Films that contain arsenic and their work function, band gap and surface energy

Calculations with Quantum ESPRESSO 7.5 at the PBE level have now been completed for 13 films that contain arsenic, and the table gives their work function, band gap and surface energy.

```
crystal            crystal structure    film  work function (eV)  band gap (eV)  surface energy (J/m²)
NbMoAs4(100)                    C2/m   8.4 Å                4.73           0.00                  0.338
CoCuAs4(110)                     P-1   5.8 Å                4.67           0.00                  0.481
Sr2Ag2PbAs(11-20)              P-6m2   9.4 Å                3.67           0.00                  0.610
YAs(001)                   rock salt  17.5 Å                4.08           0.00                  0.648
SrPtAs(11-20)               P6_3/mmc   4.3 Å                3.49           0.00                  0.716
LaRh2As2(100)                 P4/nmm   8.7 Å                3.94           0.00                  0.919
CoNiAs2(11-20)                 P-3m1   5.4 Å                4.87           0.00                  1.136
CrAs(010)                       Pnma   7.2 Å                4.75           0.00                  1.189
Hf3As2S3(10-10)                P-62m  18.6 Å                4.40           0.00                  1.329
TaAs2(110)                      C2/m   9.5 Å                5.03           0.00                  1.337
Nb2AsP(010)                       Pc   4.8 Å                4.60           0.00                  1.657
Ru2AsP(010)                   Pmc2_1  19.5 Å                4.19           0.00                  1.869
TaNbAsP(100)                    Imm2   8.4 Å                4.64           0.00                  2.400
```

Across these crystals, surface energy does not follow work function in any obvious way. Among these crystals, TaNbAsP(100) has the highest surface energy (2.400 J/m²) and NbMoAs4(100) the lowest (0.338 J/m²). For the rest of the table the mean surface energy is 0.870 J/m², whereas the 3 crystals that contain phosphorus average 1.975 J/m².